This exercise uses calculated data for 9 crystals of three elements. The table gives density of states near the Fermi level and Fermi velocity, obtained with PBEsol in GPAW. The geometries used here come from an earlier relaxation with PBE.

```
crystal  structure  DOS within 0.2 eV of the Fermi level (states/eV per atom)  mean Fermi velocity (×10⁵ m/s)
CdFe2Hg    Heusler                                                      1.910                            1.40
Mn2CoSn      F-43m                                                      1.392                            2.04
TiFe2Pd       P4mm                                                      0.822                            2.48
TiTaN2        Imm2                                                      0.676                            2.50
NbSiC2         R3m                                                      0.470                            3.32
NaZrS2         R3m                                                      0.414                            4.83
ZrHfGe2       Immm                                                      0.408                            4.93
ZrTaC2      P4/mmm                                                      0.290                            7.33
NiAgSn2      P-3m1                                                      0.449                            7.47
```

Look at the column for the density of states near the Fermi level. Its largest entry, 1.910 states/eV per atom, is that of CdFe2Hg. Its smallest entry, 0.290 states/eV per atom, is that of ZrTaC2. Compare any two crystals in the table. In most cases, the one with the higher density of states near the Fermi level has the lower Fermi velocity.

An example against the trend is NiAgSn2 compared with ZrHfGe2. With 0.449 states/eV per atom against 0.408 states/eV per atom, NiAgSn2 has the higher density of states near the Fermi level. Its Fermi velocity, however, is higher: 7.47 ×10⁵ m/s against 4.93 ×10⁵ m/s. We now average the density of states near the Fermi level over two groups. For the 3 crystals that contain zirconium, the mean is 0.371 states/eV per atom. For all others it is 0.953 states/eV per atom.